Below are 10 films that contain gallium with their ionisation energy, minimum direct gap and electron affinity. All values were calculated with PBEsol using GPAW. All calculations use structures relaxed earlier with r2SCAN.

```
crystal          crystal structure    film  ionisation energy (eV)  minimum direct gap (eV)  electron affinity (eV)
Ga2O3(0001)                   R-3c   6.7 Å                     7.1                     3.11                   4.079
Al3Ga2P5(010)                   Cm   3.9 Å                     5.8                     2.31                   3.657
AlGaInP3(010)                   Cm   3.9 Å                     5.6                     2.17                   3.584
Al2GaAsP2(010)                Imm2   9.8 Å                     5.3                     1.14                   4.482
GaAlAs2(100)                Pmn2_1   6.0 Å                     5.2                     0.37                   4.833
Ga2InAs2P(100)                Imm2   8.1 Å                     5.1                     1.27                   3.896
GaAs(110)              zinc blende   6.1 Å                     5.0                     0.83                   4.741
Ga6As5P(010)                    Cm  11.9 Å                     4.9                     1.21                   3.973
GaIn2SbAs2(010)                 Cm   8.6 Å                     4.7                     0.95                   3.748
Al2GaSb2As(010)               Imm2  19.1 Å                     4.7                     0.64                   4.143
```

The largest electron affinity in the table belongs to GaAlAs2(100) (4.833 eV), the smallest to AlGaInP3(010) (3.584 eV). Where the minimum direct gap is larger, the electron affinity is mostly smaller. Ga2O3(0001) goes against this: its minimum direct gap is larger than that of GaIn2SbAs2(010) (3.11 eV against 0.95 eV), yet its electron affinity is larger (4.079 eV against 3.748 eV). Mean electron affinity: 3.743 eV for the 3 crystals that contain indium, 4.273 eV for the rest.